The table lists volume per atom and density of states near the Fermi level for 10 crystals that contain hafnium, calculated with rev-vdW-DF2 in CP2K.

```
crystal    structure  volume per atom (Å³)  DOS within 0.2 eV of the Fermi level (states/eV per atom)
HfMoTe3S        P3m1                26.465                                                      0.288
CaHfAs2         R-3m                22.801                                                      0.140
Hf2Si           R-3m                20.732                                                      0.405
Hf2Ta3          C2/m                19.509                                                      1.374
Hf2NbVSi4       Pmmm                15.999                                                      0.552
HfTiW2Si4       Pmm2                15.672                                                      0.461
HfTaB2        P4/mmm                12.854                                                      0.319
ZrHfCN           R3m                12.170                                                      0.242
HfTa2C3       I4/mmm                11.375                                                      0.284
Hf3TiN4       P4/mmm                11.094                                                      0.357
```

Of all entries, HfMoTe3S has the largest volume per atom (26.465 Å³) and Hf3TiN4 the smallest (11.094 Å³). In this table, density of states near the Fermi level and volume per atom show no clear relation. HfMoTe3S and HfTa2C3 have nearly the same density of states near the Fermi level (0.288 states/eV per atom and 0.284 states/eV per atom) but clearly different volumes per atom (26.465 Å³ and 11.375 Å³).